## Results for crystals of space group R-3m: volume per atom, bulk modulus and transverse speed of sound

Here you'll find 12 crystals of space group R-3m. For each, the volume per atom, bulk modulus and transverse speed of sound were calculated with MACE-MPA-0 in MACE 0.3.16.

| crystal | volume per atom (Å³) | bulk modulus (GPa) | transverse speed of sound (km/s) |
|---|---|---|---|
| Mn4C3O | 9.4 | 95.77 | 3.245 |
| Ta2V2WC5 | 10.2 | 345.57 | 3.829 |
| Y2AlGa2N5 | 11.4 | 175.45 | 3.256 |
| CoCu3 | 11.7 | 139.20 | 2.491 |
| Hf3Ge3N8 | 11.9 | 210.62 | 3.584 |
| Zr2CO | 12.7 | 223.89 | 3.839 |
| Y2In3N5 | 13.8 | 141.19 | 3.248 |
| Mn2CdFe4Pb | 14.5 | 109.75 | 1.678 |
| Sc2AsSe | 20.7 | 71.53 | 3.227 |
| Si3Ge | 21.1 | 81.24 | 3.854 |
| Lu2BiP | 24.9 | 70.54 | 1.967 |
| SiSn | 27.1 | 54.39 | 1.992 |

In most cases, the crystals with a higher bulk modulus show a smaller volume per atom. Not every pair fits. The bulk modulus of Zr2CO is higher than that of Mn4C3O (223.89 GPa against 95.77 GPa), and still the volume per atom of Zr2CO is larger (12.7 Å³ against 9.4 Å³). On average, the volume per atom is 10.8 Å³ for the 3 crystals that contain carbon and 17.5 Å³ for the rest. The largest volume per atom in the table belongs to SiSn, at 27.1 Å³, and the smallest volume per atom belongs to Mn4C3O, at 9.4 Å³.